# Table of crystals of space group Cmmm with their product of resistivity and mean free path and mean nearest-neighbour distance

I calculated the product of resistivity and mean free path and mean nearest-neighbour distance for 7 crystals of space group Cmmm with PBEsol, using VASP, and put the results in the table below.

```
crystal  resistivity × mean free path (×10⁻¹⁶ Ω m²)  mean nearest-neighbour distance (Å)
Pt3Rh                                           3.6                                 2.75
CuPt3                                           5.9                                 2.71
W3Mo                                            7.5                                 2.73
TiTaMo4                                         7.9                                 2.70
TaWMo4                                          8.3                                 2.70
Cr2AlB2                                        12.6                                 2.01
ZrTi2N                                         17.6                                 2.10
```

Broadly, the crystals with a larger mean nearest-neighbour distance are the ones with a smaller product of resistivity and mean free path, though there are exceptions. W3Mo doesn't fit that tendency. Its mean nearest-neighbour distance is larger than that of CuPt3 (2.73 Å against 2.71 Å), yet its product of resistivity and mean free path is larger (7.5 ×10⁻¹⁶ Ω m² against 5.9 ×10⁻¹⁶ Ω m²). The largest product of resistivity and mean free path here belongs to ZrTi2N, at 17.6 ×10⁻¹⁶ Ω m². The smallest product of resistivity and mean free path belongs to Pt3Rh, at 3.6 ×10⁻¹⁶ Ω m².